The following table gives calculated values for the shear modulus, transverse speed of sound and mean nearest-neighbour distance of 10 crystals that contain bismuth. The calculations were carried out in MACE with MACE-MPA-0.

```
crystal          structure  shear modulus (GPa)  transverse speed of sound (km/s)  mean nearest-neighbour distance (Å)
LiSn2BiO6           P4/mmm                67.12                               3.1                               2.1849
Ca2TaBiO6             C2/m                51.62                               2.8                               2.1119
LuNiBi        half-Heusler                49.24                               2.1                               2.7729
PbBiO2            P6_3/mmc                27.15                               1.7                               2.3362
PtBi             NiAs type                27.14                               1.4                               2.8513
In2Ni3Bi2             C2/m                26.60                               1.6                               2.6561
Bi4TeSO4              Cmmm                20.63                               1.5                               2.5349
GeSnBiSb3Te8            Pm                10.03                               1.2                               3.0048
Nb2Cd3Bi4            P-43m                 8.06                               1.0                               2.8280
AgAuBi8               C222                 5.73                               0.7                               3.0206
```

Broadly speaking, the transverse speed of sound increases with the shear modulus in this set, so that a higher shear modulus generally means a higher transverse speed of sound. The trend does not hold for PtBi and In2Ni3Bi2. Although the shear modulus of PtBi is higher (27.14 GPa compared with 26.60 GPa), its transverse speed of sound of 1.4 km/s is lower than the 1.6 km/s of In2Ni3Bi2. Among these crystals, the transverse speed of sound is highest for LiSn2BiO6 and lowest for AgAuBi8, with values of 3.1 km/s and 0.7 km/s respectively. Averaged over the 4 crystals that contain oxygen, the transverse speed of sound comes to 2.3 km/s, compared with 1.3 km/s for the others.